For 11 crystals that contain aluminium, the table gives the minimum optical phonon frequency and maximum zone-centre phonon frequency without LO shift. These values come from calculations with PET-OMat-S, carried out in UPET.

| crystal | structure | min. optical phonon at Γ (cm⁻¹) | max. phonon at Γ, no LO shift (cm⁻¹) |
|---|---|---|---|
| Nb6AlPt | P-4m2 | 68.62 | 285.1 |
| AlNi2Mo | Heusler | 122.93 | 294.2 |
| MnAl2RePb2 | P-4m2 | 60.97 | 301.6 |
| La2ScAlSe6 | Fm-3m | -110.06 | 334.9 |
| YAl8Ni4 | I4/mmm | 94.76 | 396.4 |
| Al2Ga3In3P8 | P3m1 | 32.87 | 437.9 |
| Al8Si3C3 | C2/m | -86.78 | 714.7 |
| Al4GeC2 | R3m | 56.46 | 804.7 |
| Al4SnC2 | R3m | -55.74 | 808.7 |
| AlWMo2N4 | Cm | 98.43 | 817.6 |
| Al2BAsN4 | Pm | 132.94 | 1004.0 |

No crystal in the table exceeds Al2BAsN4 in minimum optical phonon frequency, which reaches 132.94 cm⁻¹ there, and none falls below La2ScAlSe6, at -110.06 cm⁻¹. Knowing the minimum optical phonon frequency of a crystal in this table tells us little about its maximum zone-centre phonon frequency without LO shift. Averaged over the 3 crystals that contain carbon, the minimum optical phonon frequency comes to -28.69 cm⁻¹. For the remaining crystals the mean is 62.68 cm⁻¹.

In this table, a negative phonon frequency should be read as an imaginary frequency, and an imaginary frequency tells us that the structure is not stable in this form. A calculation of this kind does not establish that each crystal can be made, and some of these are known only on paper.